We tabulate the change in volume per atom and gap between filled and empty levels for 8 sulfur-doped crystals that contain tellurium. Every entry was calculated. The method is r2SCAN+D3(BJ), and the program is the unnamed code.

```
crystal	crystal structure	defect	change in volume (%)	gap between filled and empty levels (eV)
GaIn3TeSe3	P3m1	S-doped, cell of 32 atoms	-1.60	0.651
InSiTe3	P-31m	S-doped, cell of 30 atoms	-1.45	0.644
Bi3SbTe5Se	R3m	S-doped, cell of 40 atoms	-0.41	0.616
InCuTe2	I-42d	S-doped, cell of 32 atoms	-2.13	0.424
Sb2Te2Se	R-3m	S-doped, cell of 35 atoms	-1.11	0.272
As2Te3	R-3m	S-doped, cell of 35 atoms	1.34	0.000
In3CuP2Te2	P-4m2	S-doped, cell of 32 atoms	0.98	0.000
SbAs3Te6	P2_1/m	S-doped, cell of 40 atoms	-0.55	0.000
```

Crystals with a larger gap between filled and empty levels mostly have a smaller change in volume per atom. This is a tendency, not a strict rule. S-doped InSiTe3 and S-doped InCuTe2 go against this tendency. S-doped InSiTe3 has the larger gap between filled and empty levels, 0.644 eV against 0.424 eV. Yet its change in volume per atom is larger, −1.45 % against −2.13 %. Of all crystals here, S-doped As2Te3 has the largest change in volume per atom. Its value is 1.34 %. The smallest change in volume per atom is that of S-doped InCuTe2, at −2.13 %.